Table of density and volume per atom for crystals that contain gallium

Calculated with PBEsol+D3 in GPAW 26.7.0, the density and volume per atom of 14 crystals that contain gallium are set out below. The mean atomic mass is not a calculated result but follows from the formula.

| crystal | density (g/cm³) | volume per atom (Å³) | mean atomic mass (u) |
|---|---|---|---|
| Ga4AsP3 (P-43m) | 4.45 | 20.86 | 55.84 |
| Al2GaP3 (P3m1) | 2.96 | 20.27 | 36.10 |
| AlGa3P4 (P-43m) | 3.68 | 20.30 | 45.01 |
| GaInSe2 (R3m) | 5.56 | 25.55 | 85.62 |
| GaB2SbP2 (P3m1) | 4.65 | 16.36 | 45.84 |
| Al2GaSb3 (P3m1) | 4.75 | 28.50 | 81.49 |
| AlGa2As3 (I-4m2) | 4.78 | 22.63 | 65.20 |
| Ga3AsP2 (Cm) | 4.55 | 21.05 | 57.67 |
| Ga4AsPN2 (I-42m) | 5.33 | 16.07 | 51.60 |
| Ga4AsN3 (P-43m) | 5.86 | 14.03 | 49.48 |
| MgAlGaSe4 (I-4) | 4.28 | 24.20 | 62.41 |
| Ga4BiP3 (P-43m) | 5.33 | 22.61 | 72.60 |
| AlGaInAs3 (P3m1) | 4.99 | 24.21 | 72.72 |
| Ga4SbP3 (P-43m) | 4.64 | 22.08 | 61.70 |

The values of volume per atom span the interval between Ga4AsN3, with 14.03 Å³, and Al2GaSb3, with 28.50 Å³. There is a general tendency for a higher mean atomic mass to be accompanied by a larger volume per atom. Compare Ga4AsPN2 with AlGa3P4: the mean atomic mass is 51.60 u for Ga4AsPN2 and 45.01 u for AlGa3P4, so higher for Ga4AsPN2, whereas the volume per atom of Ga4AsPN2, 16.07 Å³, is smaller than that of AlGa3P4, 20.30 Å³.

Calculations of this kind do not show whether all of these crystals can be made, and some of them exist only on paper.